# Computed formation energy and volume per atom for crystals of space group C2/m

Here I report calculated formation energy and volume per atom for 18 crystals of space group C2/m. All values come from PBE calculations carried out in VASP 6.6.1.

\begin{tabular}{lrr}
\hline
crystal & formation energy (eV/atom) & volume per atom (Å³) \\
\hline
Al4GaN5 & -0.97 & 8.69 \\
Ti3NbO8 & -2.93 & 11.05 \\
YSc2Al2N5 & -1.44 & 11.05 \\
Hf3TiNb2N6 & -1.51 & 11.08 \\
NaCuO2 & -1.00 & 12.22 \\
AlBiO3 & -1.92 & 13.00 \\
Sc5PN4 & -1.69 & 13.02 \\
Sm2Ho6Ni5B12 & -0.35 & 13.76 \\
Zn4Cu & -0.04 & 14.11 \\
Al6CuRu2 & -0.47 & 14.16 \\
TiCu & 0.04 & 15.06 \\
Li2Ag5 & -0.11 & 17.01 \\
NbAs2 & -0.54 & 18.37 \\
Ag2SnPbS4 & -0.25 & 21.43 \\
Pt2MoSnS8 & -0.33 & 22.21 \\
BaHfAu8Sb4 & -0.17 & 23.11 \\
Ba3Cu2As4 & -0.72 & 28.16 \\
CsYAg8 & 0.03 & 28.17 \\
\hline
\end{tabular}

The formation energy ranges from -2.93 eV/atom for Ti3NbO8 to 0.04 eV/atom for TiCu. Crystals with a higher formation energy tend to have a larger volume per atom as well. An exception: Zn4Cu has a higher formation energy than Ba3Cu2As4 (-0.04 eV/atom against -0.72 eV/atom), yet its volume per atom of 14.11 Å³ is smaller than the 28.16 Å³ of Ba3Cu2As4. Al4GaN5 and AlBiO3 form a further counterexample. Here Al4GaN5 has the higher formation energy, -0.97 eV/atom compared with -1.92 eV/atom for AlBiO3, whereas its volume per atom, 8.69 Å³, is smaller than the 13.00 Å³ found for AlBiO3.